## Computed band gaps of crystals that contain selenium

Below you will find band gaps of 9 crystals that contain selenium. The numbers come from revTPSS calculations run in VASP 6.6.1. All structures used here come from an earlier relaxation with PBEsol. The mean atomic mass column is worked out from the formula and is not an output of the calculations.

```
crystal           band gap (eV)  mean atomic mass (u)
OsSe2 (Pnnm)              0.394                   116
Cd2TeSe (P-4m2)           0.706                   108
Cd4Pb4SeS7 (Cm)           1.444                    99
SnSe (rock salt)          0.000                    99
GePbSeS (Pmn2_1)          0.355                    98
CdNiTeSe (R3m)            0.000                    94
ZnCdSe2 (P3m1)            0.958                    84
YAlSe3 (Imma)             0.762                    71
Al4P2TeSe (Fmm2)          0.000                    47
```

Although Cd4Pb4SeS7 and GePbSeS nearly match in mean atomic mass, at 99 u and 98 u, they are well apart in band gap, at 1.444 eV and 0.355 eV. We could not find any clear link between mean atomic mass and band gap in these results.